**Screening of point defects in crystals that contain chlorine by maximum shift of a host atom and outward shift of the neighbours**

This table brings together the maximum shift of a host atom and outward shift of the neighbours of 11 point defects in crystals that contain chlorine. The numbers come from calculations with PET-OMat-S in UPET.

| crystal | crystal structure | defect | max. shift of a host atom (Å) | mean outward shift of neighbours (Å) |
|---|---|---|---|---|
| CsKHCl | P4mm | Cs vacancy, cell of 31 atoms | 0.292 | 0.24 |
| RbNiCl3 | P6_3/mmc | Ni vacancy, cell of 29 atoms | 0.314 | 0.24 |
| Li4BrCl3 | Cmmm | Cl-on-Li antisite (next to 1 Br and 5 Cl), cell of 32 atoms | 0.586 | 0.18 |
| Rb2CaSnCl6 | R3 | Rb vacancy (site 1 of 2), cell of 29 atoms | 0.730 | 0.18 |
| CsRbNi2Cl6 | P-6m2 | Cl vacancy (site 2 of 2), cell of 29 atoms | 0.210 | 0.17 |
| CsCaCl3 | Cmmm | Cs vacancy, −1.5% biaxial strain in the (110) plane, cell of 29 atoms | 0.498 | 0.08 |
| Li2MnCl4 | I4/mmm | Li-on-Mn antisite, cell of 28 atoms | 0.133 | 0.05 |
| Cs2BrCl | P4/mmm | Br vacancy, +1.2% biaxial strain in the (001) plane, cell of 31 atoms | 0.192 | 0.00 |
| WPCl | – | P-on-Cl antisite, sheet, cell of 36 atoms | 0.040 | -0.04 |
| K2BrCl | P4/mmm | Cl-on-Br antisite, cell of 32 atoms | 0.051 | -0.05 |
| Li2ReCl6 | – | Re-on-Li antisite, sheet, cell of 36 atoms | 0.198 | -0.14 |

The maximum shift of a host atom spans from 0.040 Å for the P-on-Cl antisite in WPCl up to 0.730 Å for the Rb vacancy in Rb2CaSnCl6. As a rule, though not without exceptions, a crystal with a larger maximum shift of a host atom in this table also has a larger outward shift of the neighbours. Not every crystal fits, though. The Cl-on-Li antisite in Li4BrCl3 has a maximum shift of a host atom of 0.586 Å against 0.292 Å for the Cs vacancy in CsKHCl, but its outward shift of the neighbours, at 0.18 Å, is smaller than the 0.24 Å of the Cs vacancy in CsKHCl.